### Calculated ionisation energy, electron affinity and minimum direct gap for films that contain silicon

Below are ionisation energy, electron affinity and minimum direct gap of 12 films that contain silicon. All values were calculated with LDA using VASP. The calculations used structures previously relaxed with r2SCAN.

```
crystal         crystal structure              film  ionisation energy (eV)  electron affinity (eV)  minimum direct gap (eV)
MgSiN2(11-20)                R-3m             5.7 Å                    4.97                   2.736                    2.239
Si3Sn(100)                   P2/m  22.8 Å, H-capped                    4.42                   4.199                    0.280
SiGe(110)             zinc blende   7.8 Å, H-capped                    4.67                   3.522                    1.149
Y2Si2O7(010)               P2_1/c             5.4 Å                    6.43                   2.874                    3.568
SiC(11-20)               wurtzite   7.7 Å, H-capped                    5.28                   2.383                    2.895
HfSiO4(110)              I4_1/amd             9.3 Å                    8.19                   3.825                    4.367
SiGeO4(110)                C222_1            15.0 Å                    8.52                   4.332                    4.233
SnSiO4(110)                C222_1            15.4 Å                    8.58                   6.019                    2.756
Si2Ge(100)                   Imm2   7.8 Å, H-capped                    4.72                   3.625                    1.097
Al2SiGeO7(010)                 Cm            11.8 Å                    7.35                   4.451                    3.009
SiGe3(11-20)                  R3m   7.9 Å, H-capped                    4.60                   3.499                    1.110
SrGaSiH(11-20)               P3m1             4.2 Å                    4.05                   3.418                    1.039
```

The minimum direct gap and the ionisation energy tend to increase together across the table. Counterexample: Y2Si2O7(010), minimum direct gap 3.568 eV, ionisation energy 6.43 eV, against SnSiO4(110), minimum direct gap 2.756 eV, ionisation energy 8.58 eV. The minimum direct gap is larger for Y2Si2O7(010), the ionisation energy lower.

The 5 crystals that contain oxygen have a mean minimum direct gap of 3.587 eV, the others one of 1.401 eV. The minimum direct gap is largest for HfSiO4(110) at 4.367 eV and smallest for Si3Sn(100) at 0.280 eV.